# Computed volume per atom and density for crystals of three elements

The table lists the volume per atom and density of 12 crystals of three elements, calculated with CHGNet 0.3.0+D3(BJ) in the chgnet package. The mean atomic mass listed in the table is obtained from the formula and does not depend on the calculations.

```
crystal	structure	volume per atom (Å³)	density (g/cm³)	mean atomic mass (u)
K2PtI6	P4/mnc	35.6	5.4	114.96
Sb2Te2Se	R-3m	29.7	6.4	115.54
KYS2	R-3m	25.2	3.2	48.03
Ga3AlAs4	P3m1	22.5	4.9	66.98
ZrSnS4	P2/m	22.0	4.3	56.36
MgZnCl4	P2/m	21.7	2.9	38.58
WMo3Se8	Pmm2	19.8	7.7	91.95
WMo2S6	Cm	17.5	6.0	63.12
NaZnF3	Pnma	11.9	4.1	29.07
Sc3InN4	Pm-3m	11.4	5.6	38.21
AlBiO3	R3c	11.0	8.6	56.79
NaBH4	F-43m	8.8	1.2	6.31
```

Mean atomic mass and density are positively correlated in this set: crystals whose mean atomic mass is higher mostly have a higher density. The trend does not hold for K2PtI6 and AlBiO3. Although the mean atomic mass of K2PtI6, 114.96 u, is higher than that of AlBiO3, 56.79 u, the density of K2PtI6 (5.4 g/cm³) is lower than that of AlBiO3 (8.6 g/cm³). Compared with AlBiO3, K2PtI6 has heavier atoms and yet a lower density. Its atoms take up more room (35.6 Å³ against 11.0 Å³ per atom), and because density equals mean atomic mass over volume per atom, this fully accounts for the result. For ZrSnS4 and AlBiO3, the mean atomic mass is almost the same (56.36 u versus 56.79 u), whereas the density differs clearly (4.3 g/cm³ versus 8.6 g/cm³). With 8.6 g/cm³, AlBiO3 has the highest density of all entries, whereas the density of NaBH4, 1.2 g/cm³, is the lowest.